# A table of bulk modulus, longitudinal speed of sound and lattice parameter a for crystals with the rock-salt structure

Using optB86b-vdW in VASP, we obtained the bulk modulus, longitudinal speed of sound and lattice parameter a of 8 crystals with the rock-salt structure. The table shows them.

```
crystal  bulk modulus (GPa)  longitudinal speed of sound (km/s)  a (Å)
VC                      316                                10.2  4.142
YN                      168                                 7.6  4.879
ZrGe                    115                                 5.2  5.462
YP                       90                                 6.2  5.640
YAs                      81                                 5.2  5.791
PbS                      60                                 3.7  5.953
YSb                      64                                 4.3  6.161
YBi                      58                                 3.6  6.280
```

The highest bulk modulus in the table belongs to VC (316 GPa). The lowest bulk modulus belongs to YBi (58 GPa). Crystals with a higher bulk modulus tend to have a smaller lattice parameter a. YSb and PbS go against this trend. The bulk modulus of YSb is higher (64 GPa against 60 GPa). Yet its lattice parameter a is larger: 6.161 Å against 5.953 Å. Along YN 168 GPa, YP 90 GPa, YAs 81 GPa, YSb 64 GPa, YBi 58 GPa, the bulk modulus goes down at each step. The series differs in one element, which moves down its group.